Calculated mean nearest-neighbour distance and density of 15 crystals that contain tin are collected in the table. All values were obtained with PET-OMAD-S in UPET.

| crystal | structure | mean nearest-neighbour distance (Å) | density (g/cm³) |
|---|---|---|---|
| SnPbO3 | cubic perovskite | 2.2056 | 9.2 |
| Ag2SnPbO4 | P-6m2 | 2.1751 | 7.6 |
| LaYSn6 | Fm-3m | 3.3205 | 7.5 |
| BaSr2Sn3O9 | P4/mmm | 2.2028 | 6.6 |
| HfSn3Se8 | Pm-3m | 2.8019 | 6.5 |
| Sn8TeSe7 | C2/m | 2.9772 | 6.3 |
| Zn2SnPbSb2As2 | Ama2 | 2.5495 | 6.2 |
| TaSi3SnC3 | Pmm2 | 2.0122 | 6.1 |
| Ge3SnC4 | Pm | 1.7937 | 6.0 |
| ZrSnC2 | P-4m2 | 2.1853 | 6.0 |
| Sn3N4 | P31c | 2.0303 | 5.8 |
| TiSnO4 | I4_1md | 1.9641 | 5.7 |
| Mg3SnTe2Se2 | Pmmm | 2.8576 | 5.1 |
| WSn3S8 | R-3m | 2.4826 | 4.8 |
| SiSn | R3m | 2.5933 | 4.5 |

The highest density in the set belongs to SnPbO3, at 9.2 g/cm³, while SiSn has the lowest density, at 4.5 g/cm³. In this table, the mean nearest-neighbour distance and the density vary largely independently of each other.